Calculated transverse speed of sound, maximum zone-centre phonon frequency without LO shift and density across crystals of three elements

We calculated the transverse speed of sound, maximum zone-centre phonon frequency without LO shift and density of 15 crystals of three elements. The method was PET-OMat-S, and the program was UPET 0.3.1. The results fill the table below.

| crystal | structure | transverse speed of sound (km/s) | max. phonon at Γ, no LO shift (cm⁻¹) | density (g/cm³) |
|---|---|---|---|---|
| Nd2Zn3Tl3 | Pmmm | 1.531 | 123.33 | 9.27 |
| ScGa5N6 | Cm | 4.005 | 678.73 | 5.40 |
| ZrCoAs | half-Heusler | 3.329 | 245.54 | 7.52 |
| LiIrS2 | P-3m1 | 2.390 | 341.22 | 6.79 |
| CoRuSi4 | P4/mmm | 2.896 | 343.28 | 5.36 |
| Y2Ni2Ge | Immm | 2.313 | 225.69 | 6.64 |
| HfVN2 | Imm2 | 4.161 | 631.93 | 10.34 |
| Si2Ge3Sn | Cm | 3.002 | 442.85 | 4.46 |
| Sc3AlCu2 | P4/mmm | 3.002 | 277.21 | 4.45 |
| TiCuAg2 | P3m1 | 1.689 | 235.69 | 8.38 |
| BeWO4 | F-43m | 2.900 | 1038.88 | 3.43 |
| Ti2PN | R-3m | 4.693 | 503.12 | 4.69 |
| InFe3C | Pm-3m | 3.329 | 569.26 | 8.56 |
| GaCu6Sb | Pmm2 | 2.026 | 221.05 | 8.68 |
| FeCoNi2 | I-4m2 | 3.129 | 261.50 | 8.75 |

The transverse speed of sound ranges from 1.531 km/s for Nd2Zn3Tl3 up to 4.693 km/s for Ti2PN. Crystals with a higher maximum zone-centre phonon frequency without LO shift mostly have a higher transverse speed of sound as well. The rule is not strict, though. Not every crystal fits. BeWO4 has a higher maximum zone-centre phonon frequency without LO shift than ZrCoAs, 1038.88 cm⁻¹ against 245.54 cm⁻¹. Yet its transverse speed of sound is lower, 2.900 km/s against 3.329 km/s. Split the table in two. The 3 crystals that contain nitrogen average 4.286 km/s in transverse speed of sound, the rest 2.628 km/s.